Entries: 15 crystals that contain bismuth. For each, shear modulus, elastic constant C33, elastic constant C44 and maximum zone-centre phonon frequency without LO shift as calculated with PET-OMat-S (UPET 0.3.1).

| crystal | structure | shear modulus (GPa) | C33 (GPa) | C44 (GPa) | max. phonon at Γ, no LO shift (cm⁻¹) |
|---|---|---|---|---|---|
| K2Mg2BiSb | P4mm | 13 | 30.11 | 10.2 | 245.40 |
| InCuSnBi | P3m1 | 9 | 36.55 | 15.0 | 134.03 |
| In5Bi2Sb3 | R3m | 13 | 63.51 | 11.3 | 160.94 |
| GaAuBi2 | P3m1 | 3 | 69.98 | 1.9 | 156.12 |
| BaSrHf2Pd4Bi4 | R3m | 26 | 70.90 | 21.5 | 161.85 |
| CuAgSnBi | P3m1 | 14 | 73.13 | 18.6 | 173.21 |
| AlGaBi2 | P3m1 | 20 | 74.81 | 16.7 | 262.87 |
| Al3BiSbAs | P3m1 | 28 | 102.41 | 25.7 | 341.73 |
| MnRhBiAs | P3m1 | 25 | 105.75 | 36.0 | 227.56 |
| TiAlBi2O6 | R3 | 43 | 124.35 | 45.2 | 640.86 |
| ScFeBi2O6 | R3 | 48 | 141.02 | 45.0 | 630.95 |
| CoBi | NiAs type | 45 | 143.71 | 65.8 | 197.45 |
| Mn6GaBi | P-6m2 | 23 | 179.99 | 39.8 | 264.52 |
| LaAl2BiO6 | R3 | 95 | 301.74 | 86.8 | 714.42 |
| Mn6SnBi | P-6m2 | 80 | 407.02 | 72.5 | 328.54 |

Where the shear modulus is higher, the maximum zone-centre phonon frequency without LO shift is mostly higher too. BaSrHf2Pd4Bi4 vs K2Mg2BiSb: the shear modulus of BaSrHf2Pd4Bi4 is higher (26 GPa vs 13 GPa), its maximum zone-centre phonon frequency without LO shift lower (161.85 cm⁻¹ vs 245.40 cm⁻¹). Contrary to the trend. Range of maximum zone-centre phonon frequency without LO shift: from 134.03 cm⁻¹ for InCuSnBi to 714.42 cm⁻¹ for LaAl2BiO6. These calculations do not show whether all of these crystals can be made. Some exist only on paper.